We calculated the formation energy, volume per atom and density of states near the Fermi level for 9 crystals that contain germanium and collected the results in the table below. The method was HSE06, and the program was the unnamed code.

| crystal | formation energy (eV/atom) | volume per atom (Å³) | DOS within 0.2 eV of the Fermi level (states/eV per atom) |
|---|---|---|---|
| NiPtGe2 (Pmc2_1) | -0.473 | 14.702 | 0.195 |
| PtSiGe (half-Heusler) | -0.014 | 16.909 | 0.317 |
| SrNiGe3 (I4mm) | -0.452 | 18.905 | 0.267 |
| Sc2Al4FeGe2 (I4/mmm) | -0.450 | 16.867 | 0.336 |
| Ti2Mo2SiGe (P4mm) | -0.494 | 15.485 | 0.469 |
| TaVGe (P4/nmm) | -0.530 | 15.083 | 0.435 |
| Re2SiGe (P2_1) | -0.124 | 14.002 | 0.485 |
| BaAl2AuGe (I4mm) | -0.584 | 22.330 | 0.268 |
| NiPdGe2 (Pmc2_1) | -0.447 | 14.580 | 0.203 |

In this set of crystals, the density of states near the Fermi level told us little about the volume per atom. We saw no clear pattern between them. The highest density of states near the Fermi level in the table belonged to Re2SiGe, with 0.485 states/eV per atom, and the lowest to NiPtGe2, with 0.195 states/eV per atom.

We should add that not every crystal in this list is known to be makeable. Calculations like ours do not show this, and some of the crystals exist only on paper.